The table below gives the electronic permittivity and band gap of 7 crystals of three elements, calculated with PBE+U in the unnamed plane-wave code. Note on method: the structures were relaxed with PBEsol ahead of, and independently of, the calculations reported here. The mean atomic mass listed here requires no calculation beyond averaging the atomic masses in the formula.

```
crystal,structure,electronic relative permittivity,band gap (eV),mean atomic mass (u)
TiGeO3,P4mm,5.9,1.763,33.7
PbTiO3,P4mm,6.7,2.316,60.6
BaTiO3,P4mm,5.6,2.346,46.6
SrTiO3,P4mm,5.6,2.397,36.7
CaTiO3,P4mm,5.1,2.786,27.2
HfTi3O8,Amm2,5.6,3.198,37.5
Zr3HfO8,Amm2,5.4,4.149,48.3
```

Taken as a whole, the table suggests that a smaller band gap usually accompanies a higher electronic permittivity. An exception is PbTiO3 compared with TiGeO3: although the electronic permittivity of PbTiO3 is higher (6.7 against 5.9), its band gap is larger (2.316 eV against 1.763 eV).